Results for the minimum direct gap, electron affinity and ionisation energy of films with (010) faces

Using GPAW and HSE06@PBE, we determined the minimum direct gap, electron affinity and ionisation energy of 13 films with (010) faces. The table summarizes these results. The crystal structures had been relaxed with PBEsol before these calculations.

| crystal | crystal structure | film | minimum direct gap (eV) | electron affinity (eV) | ionisation energy (eV) |
|---|---|---|---|---|---|
| SrF2(010) | Pnma | 3.8 Å | 8.899 | 1.28 | 10.17 |
| ZnSiS3(010) | Cc | 5.6 Å | 2.798 | 4.36 | 7.13 |
| Li2AlGaO4(010) | C2/m | 4.3 Å | 3.680 | 2.96 | 6.64 |
| Al3GaS6(010) | Cm | 5.4 Å | 2.866 | 3.77 | 6.63 |
| MgZnO2(010) | Pmmn | 8.5 Å | 4.105 | 2.57 | 6.56 |
| Al2GaN3(010) | Imm2 | 14.1 Å | 3.830 | 2.95 | 6.56 |
| Al3InN4(010) | Cm | 6.4 Å | 2.951 | 3.49 | 6.44 |
| Ga3AlN4(010) | Cm | 4.7 Å | 2.691 | 3.72 | 6.41 |
| AlGaIn3P5(010) | Cm | 4.0 Å | 2.550 | 3.43 | 5.98 |
| AlBN2(010) | Cm | 5.3 Å | 3.346 | 2.69 | 5.91 |
| Ga5SbAs4(010) | Cm | 6.1 Å | 1.158 | 4.54 | 5.25 |
| NaLiY2Se4(010) | C2/m | 10.1 Å | 2.464 | 2.74 | 5.20 |
| SrSiN2(010) | P2_1/c | 7.3 Å | 3.074 | 1.40 | 4.36 |

The calculations placed Ga5SbAs4(010) at the top of the range in electron affinity, with 4.54 eV, and SrF2(010) at the bottom, with 1.28 eV. A larger minimum direct gap was, as a rule, accompanied by a smaller electron affinity. One deviation concerned Al3GaS6(010) and NaLiY2Se4(010). Although Al3GaS6(010) had the larger minimum direct gap, with 2.866 eV against 2.464 eV, its electron affinity (3.77 eV) was larger than that of NaLiY2Se4(010) (2.74 eV). Averaged over the 6 crystals that contain gallium, the electron affinity was 3.56 eV. The remaining crystals averaged 2.65 eV.